# Crystals of three elements: calculated maximum atomic spin moments

This memo covers 20 crystals of three elements. Their maximum atomic spin moments come from PBEsol calculations run in GPAW 26.7.0 and are given in the table that follows. The mean atomic mass is listed for reference only. It is taken from the formula and was not calculated.

```
crystal   structure  max. spin moment of an atom (μB)  mean atomic mass (u)
Fe4PbAs        P4mm                             2.462                 84.25
FeCo2Ni        Pmm2                             2.409                 58.10
HfVSe4       P2_1/c                             1.220                 90.89
MnFe14Co       Cmmm                             2.305                 55.98
Cr2HgS4      spinel                             2.698                 61.83
MnRhSi         Pnma                             3.078                 61.98
Fe3CoB4        Imm2                             1.492                 33.71
CaCd9Co2     P6/mmm                             1.196                 97.47
Ta2CrC3        Immm                             1.939                 74.99
TiNbCo4        Pmma                             0.196                 62.75
Mn2Zn3Ni     P4/mmm                             2.700                 60.78
CrFeTe2        Pmma                             2.630                 90.76
Rb3FeF6      I4/mmm                             4.127                 42.62
MnCoB          Pnma                             1.149                 41.56
SrMnO3     P6_3/mmc                             2.655                 38.11
Na2MnCl4       Pbam                             4.324                 34.67
Mn2ZnS3        Immm                             3.756                 45.24
CrHO2            Cm                             2.592                 21.25
CoCuO4         Cmmm                             0.930                 31.08
CoNi2Ru         R3m                             1.424                 69.35
```

Of the crystals listed, Na2MnCl4 has the largest maximum atomic spin moment (4.324 μB) and TiNbCo4 has the smallest maximum atomic spin moment (0.196 μB). Comparing the mean atomic mass column with the maximum atomic spin moment column, we find no clear pattern between the two. The 8 crystals that contain cobalt have a mean maximum atomic spin moment of 1.388 μB. The others average 2.848 μB. Compare MnRhSi (mean atomic mass 61.98 u) with TiNbCo4 (mean atomic mass 62.75 u). The mean atomic mass is nearly the same, yet the maximum atomic spin moment is 3.078 μB in one case and 0.196 μB in the other.